Listed: substitution energy and maximum gap near the Fermi level of 10 point defects in crystals that contain silicon. All values were calculated with PBEsol in VASP.

```
crystal    crystal structure                                                                 defect  substitution energy (eV)  max. gap near the Fermi level (eV)
Si7Ge5                    R3                                             Sn-doped, cell of 24 atoms                       0.4                               0.235
SiGe                    Imm2                                              S-doped, cell of 30 atoms                       1.1                               0.312
ZnSiN2                   R3m                                             Ge-doped, cell of 28 atoms                       1.9                               0.397
Si3H                       –                                      Sb-doped, sheet, cell of 32 atoms                       1.1                               0.420
Si                   diamond                                             Ge-doped, cell of 32 atoms                       0.0                               0.458
Ni2SiO4               spinel                                             Ge-doped, cell of 28 atoms                       3.0                               0.589
SiC5                    P3m1  As-doped, +0.75% biaxial strain in the (0001) plane, cell of 54 atoms                       3.6                               0.749
ZnSi2SnO7                 C2                                             Ge-doped, cell of 33 atoms                       3.4                               2.896
SiO2                      P1                                             Se-doped, cell of 60 atoms                       4.3                               4.351
Y2Si2O7               P2_1/m                                             Al-doped, cell of 44 atoms                       2.9                               5.210
```

A larger maximum gap near the Fermi level tends to go with a higher substitution energy, though not in every case. Al-doped Y2Si2O7 and As-doped SiC5 run against this. Al-doped Y2Si2O7 has the larger maximum gap near the Fermi level (5.210 eV against 0.749 eV), but its substitution energy, 2.9 eV, is lower than the 3.6 eV of As-doped SiC5. Of all entries, the maximum gap near the Fermi level is largest for Al-doped Y2Si2O7, at 5.210 eV, and smallest for Sn-doped Si7Ge5, at 0.235 eV.

The energies listed are for neutral defects, with the pure elements as the source and sink of the exchanged atoms.